Crystals that contain barium: effective hole mass, effective electron mass and band gap

We calculated effective hole mass, effective electron mass and band gap for 7 crystals that contain barium with AM05, using VASP, and put the results in the table below. The geometries come from an earlier relaxation with PBEsol. The mean atomic mass follows directly from the chemical formula, so no calculation was needed for it.

```
crystal             hole mass (mₑ)  electron mass (mₑ)  mean atomic mass (u)  band gap (eV)
Ba2CaTi3O9 (Cmmm)              1.1               0.543                  40.2          1.740
BaCa2S3 (P-3m1)                0.5               0.414                  52.3          1.881
BaSrTi2O6 (P4mm)               1.2               0.567                  41.7          1.795
BaLi4P2 (I4_1/amd)             2.7               0.651                  32.4          1.214
BaClF (P4/nmm)                 1.5               0.557                  63.9          5.354
BaSrZr2O6 (Amm2)               1.3               0.528                  50.3          3.249
BaSrHf2O6 (Cmmm)               1.2               0.470                  67.8          3.531
```

BaClF has the largest band gap here, 5.354 eV. At the other end is BaLi4P2, with 1.214 eV. Roughly speaking, crystals with a larger band gap tend to have a higher mean atomic mass too. BaClF and BaSrHf2O6 don't follow the trend. The band gap of BaClF is 5.354 eV, that of BaSrHf2O6 3.531 eV, yet BaClF has the lower mean atomic mass: 63.9 u against 67.8 u.